**Table of interlayer binding energy and band gap for sheets that contain bismuth**

11 sheets that contain bismuth were calculated with rev-vdW-DF2 in VASP. The table gives their interlayer binding energy and band gap.

```
crystal                                 form  binding energy of the two layers (J/m²)  band gap (eV)
Bi2S3            parallel, S over a deeper S                                    0.290           0.73
GeBi2Te4                parallel, Te over Bi                                    0.300           0.73
SnBiSbS4                  parallel, S over S                                    0.169           0.65
PbBi2Te4       parallel, Te over a deeper Te                                    0.334           0.58
Bi2Te2Se                parallel, Te over Te                                    0.345           0.52
SnBiSbTe4      parallel, Te over a deeper Te                                    0.346           0.43
BiSbSe3              turned 180°, Se over Sb                                    0.319           0.39
Ge2BiSbSe5  turned 180°, Se over a deeper Se                                    0.315           0.37
GeBi2Te3Se              parallel, Te over Bi                                    0.304           0.00
GeBiSbS4                  parallel, S over S                                    0.201           0.00
GeBiSbSe4      parallel, Se over a deeper Se                                    0.337           0.00
```

5 entries contain germanium. Their band gap averages 0.22 eV, compared with 0.55 eV for the others. Knowing the band gap of an entry says little about its interlayer binding energy in this table.